Refractive index and mean nearest-neighbour distance of crystals of three elements

For 8 crystals of three elements, the refractive index and mean nearest-neighbour distance were computed at the PBEsol level in the unnamed plane-wave code and are listed here.

<table>
<tr><th>crystal</th><th>structure</th><th>long-wavelength refractive index</th><th>mean nearest-neighbour distance (Å)</th></tr>
<tr><td>CsRbF2</td><td>P4/mmm</td><td>1.5</td><td>2.8987</td></tr>
<tr><td>HfSi3O8</td><td>C222</td><td>1.9</td><td>1.8048</td></tr>
<tr><td>YVO4</td><td>I4_1/a</td><td>2.3</td><td>1.8252</td></tr>
<tr><td>Mg5SeS4</td><td>C2/m</td><td>2.4</td><td>2.5787</td></tr>
<tr><td>CaLa2S4</td><td>I-42d</td><td>2.8</td><td>2.8666</td></tr>
<tr><td>Mg2SeS</td><td>P-4m2</td><td>2.1</td><td>2.4872</td></tr>
<tr><td>MgZn3Se4</td><td>P3m1</td><td>2.6</td><td>2.4529</td></tr>
<tr><td>LaYO3</td><td>C2/m</td><td>2.2</td><td>2.2869</td></tr>
</table>

No clear trend linked the mean nearest-neighbour distance to the refractive index in this set of crystals. At the top of the range for mean nearest-neighbour distance was CsRbF2 with 2.8987 Å. At the bottom was HfSi3O8 with 1.8048 Å. CsRbF2 and CaLa2S4 were close in mean nearest-neighbour distance, at 2.8987 Å and 2.8666 Å, yet far apart in refractive index, at 1.5 and 2.8.